The table lists the elastic constant C12, shear modulus and density of 9 crystals of space group Pa-3 that contain tellurium, calculated with PBEsol in VASP 6.6.1.

```
crystal	C12 (GPa)	shear modulus (GPa)	density (g/cm³)
MgTe2	26.61	23.4	5.414
CdTe2	38.78	15.0	6.762
NiTe2	62.97	40.8	8.293
PdTe2	73.03	28.3	8.448
FeTe2	39.02	89.5	8.761
RhTe2	65.56	57.4	8.950
RuTe2	58.47	84.5	9.133
PtTe2	87.66	29.7	10.451
OsTe2	68.83	95.8	11.317
```

The highest density in the table belongs to OsTe2 (11.317 g/cm³), the lowest to MgTe2 (5.414 g/cm³). As a tendency, the shear modulus grows with the density across these crystals. Compare PtTe2 and FeTe2: the density is 10.451 g/cm³ for PtTe2 and 8.761 g/cm³ for FeTe2, yet the shear modulus of PtTe2, 29.7 GPa, is lower than that of FeTe2, 89.5 GPa. Down one group, with everything else unchanged, the density rises throughout: NiTe2 8.293 g/cm³, PdTe2 8.448 g/cm³, PtTe2 10.451 g/cm³.